### Crystals that contain magnesium, calculated band gaps

This table holds calculated band gaps for 7 crystals that contain magnesium. The method is PBE0@PBE, and the program is GPAW 26.7.0. Structures were relaxed beforehand with r2SCAN+D3(BJ). The mean atomic mass is not a calculated result. It follows from the formula.

```
crystal      structure  mean atomic mass (u)  band gap (eV)
MgSn5O6           P4mm                  59.5          1.532
MgSn5O6             Cm                  59.5          1.864
MgSn3O4           I4mm                  55.6          2.594
MgSnO2            P4mm                  43.8          2.999
Mg3Bi2S2Cl8       C2/m                  55.9          3.711
Mg3H4O5          P-3m1                  13.1          6.785
MgH2O2           P-3m1                  11.7          7.285
```

As band gap rises, mean atomic mass mostly falls. Against this tendency, the band gap of Mg3Bi2S2Cl8 exceeds that of MgSn3O4 (3.711 eV against 2.594 eV), while its mean atomic mass is higher: 55.9 u against 55.6 u. Averaged over the 4 crystals that contain tin, the band gap is 2.247 eV. Over the remaining crystals it is 5.927 eV. Of all entries, MgH2O2 has the largest band gap (7.285 eV) and MgSn5O6 (P4mm) the smallest (1.532 eV).